The ionisation energy and band gap of films that contain caesium

The table below lists the ionisation energy and band gap of 12 films that contain caesium. All values were calculated with r2SCAN in VASP 6.6.1. The calculations start from structures that were relaxed earlier with PBEsol.

```json
[
  {"crystal": "CsHF2(100)", "crystal structure": "I4/mcm", "film": "6.1 Å", "ionisation energy (eV)": 8.03, "band gap (eV)": 7.3},
  {"crystal": "CsBr(001)", "crystal structure": "rock salt", "film": "14.4 Å", "ionisation energy (eV)": 5.92, "band gap (eV)": 5.0},
  {"crystal": "CsI(001)", "crystal structure": "rock salt", "film": "7.6 Å", "ionisation energy (eV)": 5.70, "band gap (eV)": 4.7},
  {"crystal": "CsPbBr3(010)", "crystal structure": "Pnma", "film": "9.1 Å", "ionisation energy (eV)": 6.15, "band gap (eV)": 3.6},
  {"crystal": "CsTlICl(110)", "crystal structure": "P4mm", "film": "17.1 Å", "ionisation energy (eV)": 5.05, "band gap (eV)": 3.1},
  {"crystal": "Cs2SnBrCl5(100)", "crystal structure": "I4mm", "film": "7.4 Å", "ionisation energy (eV)": 7.35, "band gap (eV)": 3.1},
  {"crystal": "CsPbI3(010)", "crystal structure": "Pnma", "film": "7.1 Å", "ionisation energy (eV)": 6.09, "band gap (eV)": 2.8},
  {"crystal": "CsKS(110)", "crystal structure": "half-Heusler", "film": "10.9 Å", "ionisation energy (eV)": 3.24, "band gap (eV)": 2.2},
  {"crystal": "Cs2RbKS6(010)", "crystal structure": "Cm", "film": "15.3 Å", "ionisation energy (eV)": 4.63, "band gap (eV)": 1.7},
  {"crystal": "CsKZn2P2(11-20)", "crystal structure": "–", "film": "8 Å, Cs at the surface", "ionisation energy (eV)": 3.11, "band gap (eV)": 1.6},
  {"crystal": "Cs2PtC2(11-20)", "crystal structure": "P-3m1", "film": "11.2 Å", "ionisation energy (eV)": 1.89, "band gap (eV)": 1.2},
  {"crystal": "Cs5Sr2Sb3(100)", "crystal structure": "I4/mmm", "film": "11.7 Å", "ionisation energy (eV)": 1.99, "band gap (eV)": 0.4}
]
```

Across most of the table, the crystals with a higher ionisation energy are also the ones with a larger band gap. One exception is Cs2SnBrCl5(100) compared with CsBr(001): its ionisation energy is higher, 7.35 eV against 5.92 eV, but its band gap of 3.1 eV is smaller than the 5.0 eV of CsBr(001). A further exception concerns CsPbI3(010) and CsI(001). CsPbI3(010) has the higher ionisation energy of the two (6.09 eV against 5.70 eV), yet its band gap of 2.8 eV is smaller than the 4.7 eV of CsI(001).